## Point defects in crystals that contain lead: distance to the site's neighbours and change in volume per atom

Using VASP 6.6.1, the distance to the site's neighbours and change in volume per atom were calculated at the SCAN level for 7 point defects in crystals that contain lead, and the values are summarised in the following table.

| crystal | crystal structure | defect | mean distance to neighbours (Å) | change in volume (%) |
|---|---|---|---|---|
| SnPb3S4 | P4/mmm | 25% I | 3.182 | 12.4 |
| NbPbS2 | P6_3/mmc | 25% Se | 2.596 | 2.7 |
| Pb2TeS | R-3m | Se-doped, −1.5% biaxial strain in the (0001) plane, cell of 28 atoms | 3.070 | 0.5 |
| Pb2SeS | R-3m | Bi-doped, +1.5% biaxial strain in the (0001) plane, cell of 28 atoms | 2.927 | -0.2 |
| PbSnS2 | P4/mmm | Bi-doped, cell of 32 atoms | 2.878 | -0.3 |
| MgPb2 | P-6m2 | 25% Au | 3.226 | -1.0 |
| Pb5Se4S | Immm | 12.5% P | 2.923 | -2.0 |

The change in volume per atom gives no useful indication of the distance to the site's neighbours for the crystals listed here.